We calculated band gaps for 14 crystals that contain indium with HISS+SOC, using the unnamed code, and put the results in the table below. A note on structures. These were relaxed with r2SCAN before the calculations here. The mean atomic mass is listed for reference. It was not computed. It is fixed by the formula.

<table>
<tr><th>crystal</th><th>mean atomic mass (u)</th><th>band gap (eV)</th></tr>
<tr><td>InAu6Sb (Pmm2)</td><td>177.30</td><td>0.00</td></tr>
<tr><td>In2Au2Pd (P-3m1)</td><td>146.00</td><td>0.00</td></tr>
<tr><td>In6Pt (P4/mmm)</td><td>126.29</td><td>0.00</td></tr>
<tr><td>InSb (zinc blende)</td><td>118.29</td><td>0.31</td></tr>
<tr><td>In2CuAgTe4 (I-4)</td><td>113.93</td><td>0.97</td></tr>
<tr><td>In7Sb3As4 (R3m)</td><td>104.91</td><td>0.00</td></tr>
<tr><td>Ga3In2Sb5 (I-4m2)</td><td>104.76</td><td>0.45</td></tr>
<tr><td>In5SbAs3P (R3m)</td><td>95.16</td><td>0.00</td></tr>
<tr><td>Ga3In2As5 (I-4m2)</td><td>81.34</td><td>0.96</td></tr>
<tr><td>In3BiS6 (P2_1/m)</td><td>74.58</td><td>2.33</td></tr>
<tr><td>Ga3In2P5 (I-4m2)</td><td>59.37</td><td>2.27</td></tr>
<tr><td>Ga3In2N5 (I-4m2)</td><td>50.88</td><td>2.36</td></tr>
<tr><td>AlGa3InP5 (R3m)</td><td>50.58</td><td>2.13</td></tr>
<tr><td>AlGa3InN5 (R3m)</td><td>42.10</td><td>2.67</td></tr>
</table>

A rough rule holds in this set. A larger band gap tends to come with a lower mean atomic mass. Treat it as a tendency only. The trend does not hold for every pair. Compare InSb with In5SbAs3P. The band gap of InSb is 0.31 eV, that of In5SbAs3P is 0.00 eV. But the mean atomic mass of InSb is higher, at 118.29 u against 95.16 u. Split the table in two. The 5 crystals that contain antimony have a mean band gap of 0.15 eV. The others have a mean of 1.52 eV.